Listed below are the band gap and effective hole mass of 10 crystals that contain aluminium, as calculated with PBE in FLEUR. All calculations start from structures relaxed beforehand with PBEsol. Unlike the other columns, the mean atomic mass is simply worked out from the formula.

```
crystal	structure	band gap (eV)	mean atomic mass (u)	hole mass (mₑ)
AlP	wurtzite	1.9	29.0	0.45
Al2Ga2AsP3	Pm	1.3	45.2	0.31
LuYAl2O6	P4/mmm	3.0	41.4	0.74
Al3As2P	Imm2	1.4	43.6	0.28
AlGaInP3	P3m1	1.2	50.7	0.25
AlBiO3	R-3c	2.6	56.8	1.05
Al2GaAs3	I-4m2	1.3	58.1	0.19
Al3AsP2	I-4m2	1.5	36.3	0.31
K2AlInTe4	I-42m	1.3	91.3	0.61
Al2Ga2SbAs3	P-4m2	0.7	67.5	0.14
```

In most cases, the crystal with the larger band gap also has the larger effective hole mass. Al3AsP2 and K2AlInTe4 go against this tendency. With a band gap of 1.5 eV, Al3AsP2 is above K2AlInTe4 (1.3 eV), while the effective hole mass of Al3AsP2, 0.31 mₑ, is smaller than that of K2AlInTe4, 0.61 mₑ. Looking at the effective hole mass column, the values range from 0.14 mₑ for Al2Ga2SbAs3 up to 1.05 mₑ for AlBiO3. Measured band gaps are usually larger than those calculated with PBE.